**Computed maximum shift of a host atom and defect formation energy of silicon vacancies in crystals that contain tin**

Calculated maximum shift of a host atom and defect formation energy of 14 silicon vacancies in crystals that contain tin are collected in the table. All values were obtained with PET-OMAD-S in UPET.

\begin{tabular}{lrrrr}
\hline
crystal & crystal structure & defect & max. shift of a host atom (Å) & defect formation energy (eV) \\
\hline
Si4Ge2SnC3 & P3m1 & Si vacancy (site 3 of 4), cell of 29 atoms & 0.8 & 2.985 \\
Si5GeSnC & Cm & Si vacancy (site 4 of 5), cell of 31 atoms & 0.9 & 0.782 \\
Si10GeSn & Cm & Si vacancy (site 8 of 10), cell of 35 atoms & 0.8 & 3.105 \\
Si7Sn & P-4m2 & Si vacancy (site 3 of 4), cell of 31 atoms & 0.3 & 3.287 \\
Si2Ge5Sn & P3m1 & Si vacancy (next to 1 Ge and 3 Sn), cell of 31 atoms & 0.4 & 1.034 \\
Si5Sn2C & Cmm2 & Si vacancy (site 2 of 3), cell of 31 atoms & 0.6 & 0.911 \\
Si2GeSnC2 & P3m1 & Si vacancy (next to 4 Ge), cell of 35 atoms & 0.4 & -0.432 \\
Si5GeSn6 & Cm & Si vacancy (site 1 of 5), cell of 23 atoms & 2.0 & 0.950 \\
SiGe5Sn2 & R3m & Si vacancy, cell of 31 atoms & 0.5 & 1.299 \\
Si3GeSnC3 & P3m1 & Si vacancy (site 2 of 3), cell of 31 atoms & 0.4 & -0.113 \\
SiSn & R3m & Si vacancy (next to 1 Si and 3 Sn), cell of 31 atoms & 0.6 & 1.670 \\
Si2GeSn & Pmm2 & Si vacancy (next to 4 Ge), cell of 23 atoms & 0.5 & 2.427 \\
SiGe2Sn3 & P3m1 & Si vacancy, cell of 23 atoms & 1.9 & -0.059 \\
Si5Sn & P2\_1/m & Si vacancy (site 3 of 5), cell of 23 atoms & 1.9 & 2.052 \\
\hline
\end{tabular}

The defect formation energy is highest for the Si vacancy in Si7Sn (3.287 eV) and lowest for the Si vacancy in Si2GeSnC2 (-0.432 eV). No systematic trend connects the defect formation energy with the maximum shift of a host atom in the table.

Energies are given for neutral defects, with the pure elements as the source and sink of exchanged atoms.